Crystals of four elements: volume per atom and effective electron mass

What follows is a table of volume per atom and effective electron mass for 12 crystals of four elements, computed with PBEsol in VASP 6.6.1. Unlike the other columns, the mean atomic mass is simply worked out from the formula and is not a computed result.

| crystal | mean atomic mass (u) | volume per atom (Å³) | electron mass (mₑ) |
|---|---|---|---|
| Al3Ga5In2N10 (Pm) | 39.96 | 9.71 | 0.234 |
| AlGa4BN6 (P3m1) | 33.39 | 10.33 | 0.263 |
| CaMgGe4O10 (P1) | 32.18 | 10.97 | 0.331 |
| ScAlBi2O6 (P4/mmm) | 58.59 | 11.84 | 0.163 |
| SrSc2SnO6 (R32) | 39.22 | 12.79 | 0.390 |
| ZnGeSnO4 (Imma) | 45.82 | 12.84 | 0.966 |
| Ta2MnSnO8 (C2/m) | 55.29 | 14.37 | 0.740 |
| SiGe2SnO8 (P3) | 35.00 | 18.44 | 0.519 |
| HfCu2HgS4 (I-42m) | 79.30 | 20.59 | 0.486 |
| AlGa5As4P2 (R3) | 61.44 | 21.81 | 0.105 |
| Cs2AgSbCl6 (Fm-3m) | 70.81 | 29.49 | 0.347 |
| CsRb3I2Br2 (I4mm) | 100.37 | 38.80 | 0.291 |

The volume per atom is largest for CsRb3I2Br2 (38.80 Å³) and smallest for Al3Ga5In2N10 (9.71 Å³). There is a tendency for a higher mean atomic mass to go with a larger volume per atom. It is a tendency, not a strict rule. An example that does not fit is ScAlBi2O6, whose mean atomic mass of 58.59 u is higher than the 35.00 u of SiGe2SnO8, while its volume per atom, at 11.84 Å³, is smaller than the 18.44 Å³ of SiGe2SnO8. The 6 crystals that contain oxygen have a mean volume per atom of 13.54 Å³, the others one of 21.79 Å³.